**Calculated work function and density of states near the Fermi level for films with (10-10) faces**

For 10 films with (10-10) faces, the work function and density of states near the Fermi level were calculated with PBEsol. The calculations were done in VASP 6.6.1. The table shows the results.

```
crystal           crystal structure                     film  work function (eV)  DOS within 0.2 eV of the Fermi level (states/eV per atom)
Ta3Ru2N5(10-10)                   –   8 Å, Ru at the surface                 4.7                                                      0.434
Al2Co3Cu3(10-10)               R-3m                    5.8 Å                 4.5                                                      0.939
CuAuSb2(10-10)                P-3m1                    7.4 Å                 4.3                                                      0.276
ZrNbC2(10-10)                  R-3m                    4.6 Å                 4.1                                                      0.666
Zn3In2(10-10)                     –  11 Å, In at the surface                 3.7                                                      0.345
CaNi2Si(10-10)             P6_3/mmc                   10.3 Å                 3.6                                                      0.553
Ti3Be2Ga(10-10)               P-3m1                   14.6 Å                 3.6                                                      0.990
ZrHfN2(10-10)                  R-3m                    3.7 Å                 3.5                                                      0.490
Zr3C2N(10-10)                 P-31m                    9.7 Å                 3.3                                                      0.437
Li5Al4(10-10)                 P-3m1                    3.8 Å                 2.5                                                      0.441
```

The table spans values of the work function from 2.5 eV to 4.7 eV. The top value is found for Ta3Ru2N5(10-10). The bottom value is found for Li5Al4(10-10). There is no obvious pattern linking the work function to the density of states near the Fermi level in these data.